The table below lists the minimum direct gap, electron affinity and ionisation energy of 10 films with (110) faces, all calculated with vdW-DF-cx in SIESTA 5.4.2. We did not relax the structures again, since they had already been relaxed with PBE.

```
crystal,crystal structure,film,minimum direct gap (eV),electron affinity (eV),ionisation energy (eV)
B3AsP2(110),–,"10 Å, As at the surface",1.7,4.67,5.3
Na2HgO2(110),I4/mmm,9.8 Å,1.9,2.65,4.5
Al2O3(110),C2/m,11.4 Å,3.2,3.41,6.6
B3P2N(110),–,"10 Å, N at the surface",0.7,4.26,5.0
AgPS3(110),C2/m,11.3 Å,1.7,4.07,5.6
BP(110),–,"10 Å, P at the surface",1.5,5.00,5.5
Li2Te(110),antifluorite,11.5 Å,3.1,2.11,5.1
SiGeO4(110),C222_1,5.1 Å,4.3,4.23,8.5
Y2Si2O7(110),C2/m,16.3 Å,4.3,1.88,6.2
HfGeTe4(110),Cmc2_1,7.7 Å,0.5,4.30,4.8
```

Compare the minimum direct gap with the electron affinity: where the first is larger, the second is usually smaller. SiGeO4(110) and Na2HgO2(110) go against this. The minimum direct gap is larger for SiGeO4(110) (4.3 eV) than for Na2HgO2(110) (1.9 eV), whereas the electron affinity of SiGeO4(110), 4.23 eV, is larger than that of Na2HgO2(110), 2.65 eV.

Another case that goes against the trend involves B3AsP2(110) and B3P2N(110). Although the minimum direct gap of B3AsP2(110) (1.7 eV) is larger than that of B3P2N(110) (0.7 eV), the electron affinity of B3AsP2(110) (4.67 eV) is larger than that of B3P2N(110) (4.26 eV). Averaged over the 3 crystals that contain boron, the electron affinity is 4.64 eV. For the remaining crystals the average is 3.24 eV. The electron affinity is largest for BP(110), at 5.00 eV, and smallest for Y2Si2O7(110), at 1.88 eV.